The following table lists 8 point defects in crystals that contain bismuth together with their substitution energy, change in volume per atom and distance to the site's neighbours, values that were obtained from PET-MAD-S 1.6+D3(BJ) calculations carried out in UPET.

| crystal | crystal structure | defect | substitution energy (eV) | change in volume (%) | mean distance to neighbours (Å) |
|---|---|---|---|---|---|
| BiSb3Te6 | R3m | P-doped, cell of 30 atoms | 0.920 | -2.260 | 2.65 |
| GaInBiAs | R3m | Zn-doped, cell of 28 atoms | 0.273 | -2.039 | 2.54 |
| YScPt2Bi2 | P-4m2 | Sb-doped, cell of 24 atoms | -0.687 | -0.669 | 2.72 |
| Bi4Se3 | R-3m | S-doped, cell of 28 atoms | -0.016 | -0.337 | 2.76 |
| Li2NbBiO6 | R-3 | W-doped, cell of 40 atoms | 0.905 | -0.243 | 1.92 |
| Bi2Sb2Te5Se | P-1 | Pb-doped, cell of 30 atoms | -0.276 | -0.019 | 3.15 |
| BiSb3Te5Se | R3m | I-doped, cell of 40 atoms | 0.302 | 1.411 | 3.22 |
| BiSBr | Pnma | I-doped, cell of 24 atoms | 0.684 | 4.119 | 3.08 |

Within this set, I-doped BiSBr has the largest change in volume per atom, at 4.119 %, whereas P-doped BiSb3Te6 has the smallest change in volume per atom, at -2.260 %. On the whole, crystals with a larger change in volume per atom also tend to have a larger distance to the site's neighbours, although the tendency is not without exceptions. An exception can be seen in W-doped Li2NbBiO6 compared with P-doped BiSb3Te6, since W-doped Li2NbBiO6 has a larger change in volume per atom (-0.243 % as opposed to -2.260 %) but a smaller distance to the site's neighbours (1.92 Å as opposed to 2.65 Å). The defect energies are those of neutral defects, with atoms exchanged with the pure elements.